The following table gives calculated values of bulk modulus, mean nearest-neighbour distance and maximum zone-centre phonon frequency without LO shift for 11 crystals of space group C2/m that contain gold. All calculations used MACE-MPA-0 and were run in MACE.

| crystal | bulk modulus (GPa) | mean nearest-neighbour distance (Å) | max. phonon at Γ, no LO shift (cm⁻¹) |
|---|---|---|---|
| Hf4Al6AgAu | 146 | 2.7810 | 407.8 |
| MnCr2AuO4 | 125 | 2.0298 | 536.5 |
| Hf4Al6CuAu | 144 | 2.7210 | 420.9 |
| Cu3AuSn4 | 71 | 2.6374 | 190.9 |
| CuAu2Pt3 | 195 | 2.7240 | 185.8 |
| Cs2CuAuO2 | 18 | 2.2679 | 573.9 |
| LiAu7O4 | 70 | 2.0106 | 674.7 |
| AgAu3Pd4 | 139 | 2.8504 | 172.9 |
| Ag3AuSn4 | 53 | 2.8481 | 155.2 |
| Cr2CoAuO4 | 139 | 2.0006 | 602.8 |
| CuAu7 | 134 | 2.8558 | 152.2 |

In general, the larger the mean nearest-neighbour distance, the lower the maximum zone-centre phonon frequency without LO shift, although the trend is not strict. Compare Hf4Al6AgAu and Cu3AuSn4: the mean nearest-neighbour distance is 2.7810 Å for Hf4Al6AgAu and 2.6374 Å for Cu3AuSn4, so Hf4Al6AgAu has the larger mean nearest-neighbour distance. Its maximum zone-centre phonon frequency without LO shift, however, is higher: 407.8 cm⁻¹ against 190.9 cm⁻¹. With mean nearest-neighbour distance values of 2.7210 Å and 2.7240 Å, Hf4Al6CuAu and CuAu2Pt3 are almost equal in this respect. Their maximum zone-centre phonon frequencies without LO shift, 420.9 cm⁻¹ and 185.8 cm⁻¹, differ clearly.

Calculations of this kind do not show whether all of these crystals can be made. Some of them exist only on paper.